## Table of distance to the site's neighbours and change in volume per atom: point defects in crystals that contain cadmium

Calculated values of distance to the site's neighbours and change in volume per atom follow for 14 point defects in crystals that contain cadmium. Method: r2SCAN. Program: VASP.

\begin{tabular}{lrrrr}
\hline
crystal & crystal structure & defect & mean distance to neighbours (Å) & change in volume (\%) \\
\hline
CdCu2SnTe4 & I-42m & Mg-doped, cell of 32 atoms & 2.7846 & 2.559 \\
MgCdHg2Se4 & Pmm2 & Bi-doped, cell of 32 atoms & 2.8153 & 1.686 \\
BeCdTeSe & P3m1 & 11.1\% Sb & 2.3775 & 1.039 \\
Zn2Cd3HgS6 & Cm & In-doped, cell of 36 atoms & 2.4907 & 0.998 \\
ZnIn4CdO8 & F-43m & N-doped, cell of 28 atoms & 2.2069 & 0.476 \\
Cd5Te4S & R3m & Bi-doped, cell of 30 atoms & 2.8436 & 0.443 \\
Mg2Cd2Te3Se & R3m & Sb-doped, cell of 32 atoms & 2.7842 & -0.128 \\
Al2CdSe4 & I-4 & Ag-doped, cell of 35 atoms & 2.6124 & -0.284 \\
CdNi3C & Pm-3m & Ga-doped, cell of 40 atoms & 2.5758 & -0.834 \\
Cd3Hg3Se4S2 & P3m1 & P-doped, cell of 36 atoms & 2.4773 & -0.943 \\
MgCd2Hg3Te6 & P3m1 & 11.1\% Au & 2.7343 & -1.104 \\
CaLaCd2 & Heusler & 12.5\% Sc & 3.2207 & -1.355 \\
Cd3TeSe2 & P3m1 & 12.5\% P & 2.5029 & -1.383 \\
GaCdSbSe & R3m & 25\% Ag & 2.6537 & -1.401 \\
\hline
\end{tabular}

The distance to the site's neighbours and the change in volume per atom appear unrelated across this table.